# Films with (010) faces: mean nearest-neighbour distance and surface energy

We calculated mean nearest-neighbour distance and surface energy for 18 films with (010) faces. All values come from MACE-MPA-0 calculations carried out in MACE 0.3.16.

| crystal | crystal structure | film | mean nearest-neighbour distance (Å) | surface energy (J/m²) |
|---|---|---|---|---|
| ZnSiN2(010) | Pna2_1 | 15.6 Å | 1.81 | 2.05 |
| Li2NbSbO6(010) | Amm2 | 13.3 Å | 1.93 | 0.18 |
| Mg2ZnCdO4(010) | Amm2 | 8.0 Å | 1.96 | 2.57 |
| HfSnO4(010) | Cmmm | 6.9 Å | 2.01 | 0.92 |
| Ti2NbN3(010) | Immm | 6.5 Å | 2.08 | 1.22 |
| CoNiSi2(010) | Pmn2_1 | 15.5 Å | 2.27 | 2.24 |
| Ni2SiGe(010) | P2_1/m | 5.1 Å | 2.29 | 1.57 |
| VCoSi(010) | Pnma | 5.3 Å | 2.29 | 2.65 |
| Fe3Se4(010) | C2/m | 6.8 Å | 2.29 | 0.48 |
| CuAgGeSe3(010) | Cm | 4.1 Å | 2.39 | 0.19 |
| NiPtGe2(010) | Pmc2_1 | 11.9 Å | 2.42 | 1.34 |
| ZrNiSi2(010) | Pmn2_1 | 5.7 Å | 2.43 | 1.93 |
| AlNiCu(010) | Cm | 5.5 Å | 2.47 | 1.57 |
| FeTe2(010) | Pnnm | 6.3 Å | 2.52 | 0.54 |
| TaNbAs4(010) | Cm | 6.7 Å | 2.55 | 1.55 |
| WSiGe(010) | Cmmm | 12.0 Å | 2.60 | 1.68 |
| Pd3Ir(010) | P2_1/m | 7.7 Å | 2.66 | 1.91 |
| RbAuI3(010) | C2/m | 11.8 Å | 2.88 | 0.07 |

Of all the entries, RbAuI3(010) reaches the largest mean nearest-neighbour distance and ZnSiN2(010) the smallest, with 2.88 Å and 1.81 Å respectively. In this table, mean nearest-neighbour distance and surface energy show no clear relation to each other. With mean nearest-neighbour distances of 2.27 Å and 2.29 Å, CoNiSi2(010) and Fe3Se4(010) are almost alike in this respect, but the surface energy is 2.24 J/m² for CoNiSi2(010) and 0.48 J/m² for Fe3Se4(010).